# Defect formation energy and maximum gap near the Fermi level of point defects in crystals that contain phosphorus

What this table holds is the defect formation energy and maximum gap near the Fermi level of 12 point defects in crystals that contain phosphorus. None of it is measured: every value comes from PBE calculations run in CP2K 2026.2.

\begin{tabular}{lrrrr}
\hline
crystal & crystal structure & defect & defect formation energy (eV) & max. gap near the Fermi level (eV) \\
\hline
Al5As3P2 & R3m & Al-on-P antisite (site 2 of 2), cell of 70 atoms & 4.198 & 0.583 \\
Al2SbP & P-4m2 & Sb vacancy, cell of 31 atoms & 2.321 & 0.522 \\
MgGeP2 & I-42d & Ge vacancy, cell of 31 atoms & 2.850 & 0.928 \\
NbPO5 & P4/nmm & O vacancy (next to 1 P), cell of 27 atoms & 4.480 & 2.513 \\
Al5Ga2As5P2 & R3m & P-on-As antisite (site 4 of 5), cell of 42 atoms & -0.332 & 1.157 \\
Li2Zn2AsP & R3m & Li-on-Zn antisite (10-fold site), +1.2\% biaxial strain in the (0001) plane, cell of 24 atoms & -0.205 & 0.920 \\
Ga2AsP & P-4m2 & As-on-P antisite, cell of 32 atoms & 0.212 & 0.737 \\
Al2In3As2P3 & R3m & As vacancy (next to 4 Al), cell of 29 atoms & 4.086 & 0.202 \\
Al2GaInP4 & P-42m & Li interstitial, cell of 33 atoms & 0.660 & 1.462 \\
Ga3InAsP3 & P3m1 & P-on-As antisite, cell of 32 atoms & -0.155 & 0.524 \\
Al2AsP & R3m & Al interstitial, cell of 29 atoms & 3.558 & 0.608 \\
Ga5InAsP5 & P3m1 & As-on-In antisite, cell of 48 atoms & 1.508 & 0.270 \\
\hline
\end{tabular}

In this table the maximum gap near the Fermi level and the defect formation energy don't show any clear relation to each other. With maximum gaps near the Fermi level of 0.928 eV and 0.920 eV, the Ge vacancy in MgGeP2 and the Li-on-Zn antisite in Li2Zn2AsP are practically level, while their defect formation energies, 2.850 eV and −0.205 eV, differ clearly. The 8 crystals that contain arsenic have a mean maximum gap near the Fermi level of 0.625 eV, while the others average 1.356 eV.

Here the defects carry no charge, and their energies assume atoms are exchanged with the pure elements.